Here are 9 crystals of three elements with their elastic constant C11 and volume per atom. Every value comes from a PBEsol calculation run in VASP 6.6.1.

```
crystal,structure,C11 (GPa),volume per atom (Å³)
NaGaTe2,I4/mcm,33,27.628
Cu3IO,Pm-3m,103,14.380
KBaF3,cubic perovskite,123,19.860
GdBrO,P4/nmm,138,20.401
MgInNi2,Heusler,141,14.181
HfWSi,half-Heusler,150,19.087
ScCuAs2,P4/nmm,188,16.403
LaGaO3,cubic perovskite,336,11.558
YRu3B2,P6/mmm,382,12.853
```

Here elastic constant C11 and volume per atom pull in opposite directions. Where the elastic constant C11 is higher, the volume per atom is usually smaller. The trend does not hold for GdBrO and Cu3IO. With 138 GPa against 103 GPa, GdBrO is the one whose elastic constant C11 is higher, but its volume per atom is larger (20.401 Å³ against 14.380 Å³).

The same thing happens with ScCuAs2 and MgInNi2. With 188 GPa, ScCuAs2 has the higher elastic constant C11 of the two (MgInNi2 has 141 GPa), and still its volume per atom is larger, at 16.403 Å³ against 14.181 Å³ for MgInNi2. Of all the crystals here, YRu3B2 has the highest elastic constant C11 (382 GPa) and NaGaTe2 the lowest (33 GPa).